This entry records calculated minimum direct gap, ionisation energy and electron affinity for 11 films that contain silicon. All values were obtained with PBEsol as implemented in Quantum ESPRESSO 7.5.

| crystal | crystal structure | film | minimum direct gap (eV) | ionisation energy (eV) | electron affinity (eV) |
|---|---|---|---|---|---|
| Si3Sn(110) | C2/m | 3.9 Å, H-capped | 3.3 | 5.8 | 2.84 |
| SiO2(100) | P4_32_12 | 12.6 Å | 2.5 | 6.9 | 4.40 |
| SiGe4(100) | C2/m | 11.5 Å, H-capped | 1.1 | 4.6 | 3.67 |
| SiC(10-10) | P6_3mc | 5.3 Å, H-capped | 3.0 | 5.1 | 2.05 |
| Mg2Si(110) | antifluorite | 8.9 Å | 0.5 | 3.9 | 3.36 |
| Si2Ge(11-20) | P-3m1 | 7.8 Å, H-capped | 1.1 | 4.6 | 3.52 |
| Si4GeSn(010) | Cm | 6.0 Å, H-capped | 1.4 | 4.8 | 3.39 |
| SiGe(10-10) | wurtzite | 6.8 Å, H-capped | 1.0 | 4.5 | 3.54 |
| Y2Si3N4O3(100) | P-42_1m | 3.8 Å | 2.6 | 5.0 | 2.44 |
| Si2Ge2F(010) | – | 13 Å, H-capped, F at the surface | 0.4 | 6.7 | 6.46 |
| Ti2SiO3(11-20) | – | 8 Å, Si at the surface | 0.4 | 4.2 | 3.84 |

On the whole, the minimum direct gap is smaller where the electron affinity is larger, though the tendency is not strict. SiO2(100) and Mg2Si(110) run against this tendency. SiO2(100) has the larger electron affinity of the two (4.40 eV against 3.36 eV), yet its minimum direct gap is larger (2.5 eV against 0.5 eV). Of the crystals in the table, Si2Ge2F(010) has the largest electron affinity (6.46 eV) and SiC(10-10) the smallest (2.05 eV).